This table holds calculated change in volume per atom and maximum gap near the Fermi level for 12 sulfur-doped crystals that contain oxygen. The method is HISS, and the program is the unnamed code.

<table>
<tr><th>crystal</th><th>crystal structure</th><th>defect</th><th>change in volume (%)</th><th>max. gap near the Fermi level (eV)</th></tr>
<tr><td>PbO2</td><td>Pa-3</td><td>S-doped, cell of 48 atoms</td><td>2.1</td><td>0.449</td></tr>
<tr><td>Sr3V2O8</td><td>R-3m</td><td>S-doped, cell of 52 atoms</td><td>2.9</td><td>5.114</td></tr>
<tr><td>BaWO4</td><td>I4_1/a</td><td>S-doped, cell of 24 atoms</td><td>5.0</td><td>5.324</td></tr>
<tr><td>Ta2VO6</td><td>P4_2/mnm</td><td>S-doped, cell of 36 atoms</td><td>2.8</td><td>2.185</td></tr>
<tr><td>MgWO4</td><td>P2/c</td><td>S-doped, cell of 24 atoms</td><td>9.6</td><td>4.029</td></tr>
<tr><td>GdTaO4</td><td>C2/c</td><td>S-doped, cell of 24 atoms</td><td>6.1</td><td>5.462</td></tr>
<tr><td>ZnGeO3</td><td>Pnma</td><td>S-doped, cell of 40 atoms</td><td>3.7</td><td>4.411</td></tr>
<tr><td>ZnAl2O4</td><td>spinel</td><td>S-doped, cell of 28 atoms</td><td>4.7</td><td>5.578</td></tr>
<tr><td>CuScO2</td><td>P6_3/mmc</td><td>S-doped, cell of 32 atoms</td><td>2.0</td><td>3.877</td></tr>
<tr><td>Mg2BiAsO6</td><td>Cmcm</td><td>S-doped, cell of 40 atoms</td><td>3.6</td><td>4.736</td></tr>
<tr><td>GaAgO2</td><td>Pna2_1</td><td>S-doped, cell of 32 atoms</td><td>2.9</td><td>2.196</td></tr>
<tr><td>SrTiO3</td><td>I4/mcm</td><td>S-doped, cell of 40 atoms</td><td>3.4</td><td>3.507</td></tr>
</table>

The maximum gap near the Fermi level ranges from 0.449 eV for S-doped PbO2 up to 5.578 eV for S-doped ZnAl2O4. Crystals with a larger change in volume per atom mostly have a larger maximum gap near the Fermi level too. S-doped MgWO4 and S-doped Sr3V2O8 go against this. S-doped MgWO4 has the larger change in volume per atom, 9.6 % to 2.9 %, while its maximum gap near the Fermi level of 4.029 eV is smaller than the 5.114 eV of S-doped Sr3V2O8. Another pair that does not fit is S-doped Ta2VO6 and S-doped CuScO2. With 2.8 % against 2.0 %, S-doped Ta2VO6 has the larger change in volume per atom. Its maximum gap near the Fermi level, however, is smaller: 2.185 eV for S-doped Ta2VO6 against 3.877 eV for S-doped CuScO2.